Set: 16 films with (11-20) faces that contain phosphorus. Quantities: band gap and electron affinity. Source: PBEsol calculations in Quantum ESPRESSO.

```
crystal,crystal structure,film,band gap (eV),electron affinity (eV)
Al4GaSb4P(11-20),R3m,4.3 Å,1.446,3.77
MgZn2P2(11-20),P-3m1,3.9 Å,1.444,3.65
AlInBiP(11-20),R3m,4.3 Å,1.439,3.59
Al2GaP2N(11-20),P3m1,7.3 Å,1.368,4.26
In5Sb3AsP(11-20),R3m,4.5 Å,1.270,3.71
AlInAsP(11-20),R3m,8.1 Å,1.242,4.09
Ga2InP3(11-20),P3m1,7.9 Å,1.209,4.12
Ga2InAs2P(11-20),P3m1,8.1 Å,1.071,4.01
GaIn2P3(11-20),P3m1,10.1 Å,0.998,4.23
In4AsP2N(11-20),R3m,6.1 Å,0.569,4.48
ZnSiP2(11-20),R3m,7.5 Å,0.515,4.82
Al4SbAs2P(11-20),R3m,10.2 Å,0.392,4.64
Al2SbP(11-20),R3m,14.4 Å,0.279,4.55
Al3Ga2As3P2(11-20),R3m,5.9 Å,0.257,5.11
Al2AsP(11-20),R3m,5.9 Å,0.254,5.21
Ga2In2AsPN2(11-20),–,"7 Å, P at the surface",0.167,4.46
```

- A larger band gap usually goes with a smaller electron affinity in this table.
- Compare Al2GaP2N(11-20) and Ga2InAs2P(11-20). Al2GaP2N(11-20) has the larger band gap, 1.368 eV against 1.071 eV. Its electron affinity, 4.26 eV, is still larger than the 4.01 eV of Ga2InAs2P(11-20).
- Of all entries, Al2AsP(11-20) shows the largest electron affinity, 5.21 eV. At the other end is AlInBiP(11-20), with 3.59 eV.